We look at 16 films that contain yttrium in this table. The columns hold the ionisation energy, mean nearest-neighbour distance, minimum direct gap and electron affinity. Every value was calculated with the unnamed plane-wave code using PBEsol.

```
crystal	crystal structure	film	ionisation energy (eV)	mean nearest-neighbour distance (Å)	minimum direct gap (eV)	electron affinity (eV)
YSc4AlN6(110)	–	9 Å, Al at the surface	4.07	2.113	0.2	3.852
Y3AlN4(11-20)	R-3m	5.0 Å	3.14	2.154	0.2	2.905
YScN2(010)	C2/m	8.3 Å	2.96	2.175	0.3	2.681
Y2ZnNiO6(11-20)	R-3	8.1 Å	6.21	1.940	0.3	5.883
Y2ScInN4(010)	C2/m	8.4 Å	3.54	2.209	0.5	3.090
YAlInN3(11-20)	P3m1	9.7 Å	3.80	2.054	0.5	3.279
Y2GaInN4(11-20)	R-3m	8.4 Å	3.84	2.123	0.8	3.045
YSc2InN4(100)	I-4m2	4.6 Å	3.61	2.166	1.0	2.634
Y10Se2O13(100)	–	11 Å, Se at the surface	4.73	2.238	1.3	3.479
Y2ScGaN4(11-20)	R3m	6.6 Å	3.40	2.076	1.3	2.064
LaY3O6(11-20)	P3m1	5.6 Å	4.03	2.181	2.7	1.374
LaYO3(10-10)	R32	6.9 Å	4.43	2.187	2.8	1.614
La3YO6(11-20)	P3m1	7.7 Å	4.13	2.248	2.9	1.250
YTaO4(100)	P2_1	5.1 Å	6.75	1.965	3.1	3.779
YNbO4(010)	C2/c	10.9 Å	7.11	1.926	3.4	3.692
YVO4(101)	I4_1/a	4.6 Å	6.98	1.786	3.6	3.549
```

A rough rule holds in this set. A larger mean nearest-neighbour distance tends to come with a smaller electron affinity. Treat it as a tendency only. Here is a case that breaks the rule. Y10Se2O13(100) has a mean nearest-neighbour distance of 2.238 Å, Y2ScGaN4(11-20) one of 2.076 Å. So the mean nearest-neighbour distance is larger for Y10Se2O13(100). Its electron affinity is 3.479 eV, though, and that is larger than 2.064 eV for Y2ScGaN4(11-20).

Y2ScInN4(010) and YSc2InN4(100) likewise go against the tendency. With 2.209 Å, Y2ScInN4(010) has a larger mean nearest-neighbour distance than YSc2InN4(100), which has 2.166 Å. But the electron affinity of Y2ScInN4(010) is larger: 3.090 eV, compared with 2.634 eV for YSc2InN4(100). The mean nearest-neighbour distance of Y2ZnNiO6(11-20) is 1.940 Å. That of YNbO4(010) is 1.926 Å, almost the same. The electron affinity values are 5.883 eV and 3.692 eV. These differ clearly.